For 11 crystals of three elements, density, volume per atom and density of states near the Fermi level were calculated with PBE using VASP. The results are listed below.

| crystal | density (g/cm³) | volume per atom (Å³) | DOS within 0.2 eV of the Fermi level (states/eV per atom) |
|---|---|---|---|
| Co2AgIr (P3m1) | 12.7 | 13.7 | 0.873 |
| Hf3TiN4 (I4/mmm) | 11.8 | 11.2 | 0.358 |
| AgRh2Ru (P3m1) | 11.6 | 14.9 | 1.431 |
| Ti2Ru3W (Cmmm) | 10.9 | 14.8 | 1.016 |
| TaNiN2 (P-6m2) | 10.8 | 10.3 | 0.824 |
| TaNbAl2 (I4/mmm) | 8.1 | 16.8 | 0.435 |
| Zr3NbN4 (P4/mmm) | 7.4 | 11.8 | 0.383 |
| BaLaBi (I4/mmm) | 6.6 | 40.6 | 1.255 |
| In2TeS2 (I4/mmm) | 5.7 | 24.4 | 0.848 |
| NaLiHg (P-6m2) | 5.4 | 23.7 | 0.509 |
| NaZnSb (P4/nmm) | 4.6 | 25.1 | 0.114 |

Density and volume per atom tend to move in opposite directions: where density is higher, volume per atom is usually smaller. The tendency does not hold for Co2AgIr and TaNiN2. With density values of 12.7 g/cm³ and 10.8 g/cm³, the volume per atom of Co2AgIr is larger: 13.7 Å³ against 10.3 Å³. Density is mean atomic mass over volume per atom. For Co2AgIr the volume per atom is larger than for TaNiN2, but the mean atomic mass is higher as well, 104 u against 67 u. That makes Co2AgIr the denser of the two. AgRh2Ru and Zr3NbN4 also break the tendency. AgRh2Ru has the higher density of the two, 11.6 g/cm³ against 7.4 g/cm³, but its volume per atom of 14.9 Å³ is larger than the 11.8 Å³ of Zr3NbN4. With a mean atomic mass of 104 u against 53 u, the atoms of AgRh2Ru are heavier than those of Zr3NbN4. This more than compensates for its larger volume per atom and makes AgRh2Ru the denser crystal. Mean volume per atom is 11.1 Å³ for the 3 crystals that contain nitrogen and 21.8 Å³ for the rest.